## Computed maximum shift of a host atom and defect formation energy for point defects in crystals that contain silicon

Below are 8 point defects in crystals that contain silicon with their maximum shift of a host atom and defect formation energy, each calculated with MACE-MPA-0 using MACE.

| crystal | crystal structure | defect | max. shift of a host atom (Å) | defect formation energy (eV) |
|---|---|---|---|---|
| Si9GeSn4 | R3m | Sn vacancy (site 1 of 4), cell of 41 atoms | 0.6 | -0.40 |
| Si13Ge3 | Pm | Ge-on-Si antisite (site 12 of 13), cell of 32 atoms | 0.0 | -0.01 |
| SiGe | Pmma | Si-on-Ge antisite, cell of 32 atoms | 0.0 | 0.03 |
| SiSnC2 | P3m1 | H interstitial, cell of 33 atoms | 0.2 | 0.78 |
| Si5Ge2 | Imm2 | Cu interstitial, cell of 29 atoms | 0.1 | 1.16 |
| Be2Si2As3P | Pm | Si vacancy (next to 3 As and 1 P), cell of 31 atoms | 0.4 | 2.11 |
| Si3GeO8 | P2/m | Ge-on-Si antisite (site 2 of 2), cell of 72 atoms | 0.1 | 2.96 |
| Ti4ZnSiC2 | P-6m2 | Ti vacancy (site 1 of 2), cell of 31 atoms | 0.2 | 4.46 |

No clear pattern connects the maximum shifts of a host atom in this table with the defect formation energies. All defects carry no charge. Their energies assume that atoms are exchanged with the pure elements.